I computed the maximum atomic spin moment and gap between filled and empty levels of 10 point defects in crystals that contain phosphorus at the HSE06 level with VASP 6.6.1, and the table below summarizes the values. All calculations used structures that had previously been relaxed with PBE.

| crystal | crystal structure | defect | max. spin moment of an atom (μB) | gap between filled and empty levels (eV) |
|---|---|---|---|---|
| Al4GaAsP4 | Cm | Al vacancy (site 4 of 4), cell of 29 atoms | 0.30 | 0.151 |
| AlP | zinc blende | P vacancy, cell of 53 atoms | 0.04 | 0.000 |
| Al5GaAsP5 | Pmm2 | P-on-Al antisite (next to 4 P), cell of 24 atoms | 0.00 | 0.155 |
| AlB2P3 | Cmc2_1 | Hg-doped, cell of 72 atoms | 0.07 | 0.000 |
| Ga5InAsP5 | P3m1 | 20% Ti | 0.86 | 0.000 |
| Al4SbAsP2 | Pm | 12.5% Si | 0.15 | 0.000 |
| Cs2Na2PBr | P4mm | 25% Pb | 0.13 | 0.692 |
| AlGa5P6 | P3m1 | 20% Sn | 0.19 | 0.086 |
| Zn2PI | – | Zn vacancy (3-fold site), sheet, cell of 35 atoms | 0.24 | 0.762 |
| LiP5 | Pna2_1 | Ge-doped, cell of 24 atoms | 0.31 | 0.919 |

Ga5InAsP5 with 20% Ti has the largest maximum atomic spin moment in the table, at 0.86 μB, while the smallest maximum atomic spin moment, 0.00 μB, belongs to the P-on-Al antisite in Al5GaAsP5. For these crystals, knowing the maximum atomic spin moment says little about the gap between filled and empty levels. I find a mean maximum atomic spin moment of 0.12 μB for the 6 crystals that contain aluminium, and 0.39 μB for the rest.